## Minimum direct gaps across crystals that contain oxygen

For 11 crystals that contain oxygen we calculated the minimum direct gaps with PBE in FLEUR, and the table collects those values. The structures weren't relaxed again. They had been relaxed with PBEsol before. The mean atomic mass is set by the formula alone, and the calculations don't enter into it.

```json
[
  {"crystal": "BaZr2PbO6", "structure": "P4/mmm", "mean atomic mass (u)": 62.3, "minimum direct gap (eV)": 3.5},
  {"crystal": "YSc2InO6", "structure": "R32", "mean atomic mass (u)": 39.0, "minimum direct gap (eV)": 2.3},
  {"crystal": "NbGaO4", "structure": "P-4m2", "mean atomic mass (u)": 37.8, "minimum direct gap (eV)": 2.4},
  {"crystal": "ZrHfO4", "structure": "I-4m2", "mean atomic mass (u)": 55.6, "minimum direct gap (eV)": 4.3},
  {"crystal": "ZrGeO4", "structure": "R-3m", "mean atomic mass (u)": 38.0, "minimum direct gap (eV)": 2.2},
  {"crystal": "Ta2CuAgO6", "structure": "R32", "mean atomic mass (u)": 62.9, "minimum direct gap (eV)": 0.8},
  {"crystal": "GaInO3", "structure": "R-3", "mean atomic mass (u)": 46.5, "minimum direct gap (eV)": 2.0},
  {"crystal": "Zr3HfO8", "structure": "Cmmm", "mean atomic mass (u)": 48.3, "minimum direct gap (eV)": 3.4},
  {"crystal": "Ce2ZrO6", "structure": "P-3m1", "mean atomic mass (u)": 51.9, "minimum direct gap (eV)": 1.9},
  {"crystal": "CsRbO", "structure": "half-Heusler", "mean atomic mass (u)": 78.1, "minimum direct gap (eV)": 2.3},
  {"crystal": "HfO2", "structure": "Pca2_1", "mean atomic mass (u)": 70.2, "minimum direct gap (eV)": 4.7}
]
```

If you try to match mean atomic mass against minimum direct gap, nothing systematic comes out here. The minimum direct gap spans from 0.8 eV for Ta2CuAgO6 up to 4.7 eV for HfO2. Averaged over the 3 crystals that contain hafnium, the minimum direct gap is 4.1 eV, while the others come to 2.2 eV. If you look at BaZr2PbO6 and Ta2CuAgO6, the mean atomic mass is close, 62.3 u versus 62.9 u, but the minimum direct gap is 3.5 eV versus 0.8 eV, which is a clear difference.